This table gives calculated work function and density of states near the Fermi level for 12 films with (110) faces. All values come from PBE calculations that we run in GPAW 26.7.0.

\begin{tabular}{lrrrr}
\hline
crystal & crystal structure & film & work function (eV) & DOS within 0.2 eV of the Fermi level (states/eV per atom) \\
\hline
LiMg2Ag(110) & Heusler & 7.1 Å & 3.75 & 0.5 \\
Co2RhRu(110) & P4/mmm & 3.7 Å & 4.75 & 1.7 \\
TaNi2(110) & – & 11 Å, Ni at the surface & 4.73 & 0.6 \\
Co2Cu(110) & I4/mmm & 3.6 Å & 4.73 & 1.3 \\
RhIr(110) & Pmmm & 6.7 Å & 5.21 & 1.6 \\
Sr2SnBiP2(110) & P4mm & 12.6 Å & 3.69 & 0.3 \\
Hf6C5(110) & C2/m & 9.4 Å & 2.90 & 0.4 \\
AlCu2Mo(110) & P4/mmm & 3.9 Å & 4.30 & 0.6 \\
Al3NiAg2(110) & P4/mmm & 6.3 Å & 4.52 & 0.4 \\
TiCu(110) & P4/nmm & 6.6 Å & 4.25 & 1.0 \\
TaWMo2(110) & Heusler & 6.8 Å & 4.69 & 1.1 \\
VAu4(110) & I4/m & 13.8 Å & 4.88 & 0.9 \\
\hline
\end{tabular}

At 5.21 eV, the work function of RhIr(110) is the largest work function in the table. The smallest work function belongs to Hf6C5(110), with 2.90 eV. As a rule, the table shows a larger work function for crystals whose density of states near the Fermi level is higher. Compared with VAu4(110), Co2Cu(110) goes against the trend. It has a higher density of states near the Fermi level, 1.3 states/eV per atom instead of 0.9 states/eV per atom, and still its work function of 4.73 eV is smaller than the 4.88 eV of VAu4(110). The same happens with TiCu(110) and TaNi2(110). TiCu(110) has the higher density of states near the Fermi level, at 1.0 states/eV per atom compared with 0.6 states/eV per atom for TaNi2(110), but its work function is smaller, at 4.25 eV against 4.73 eV.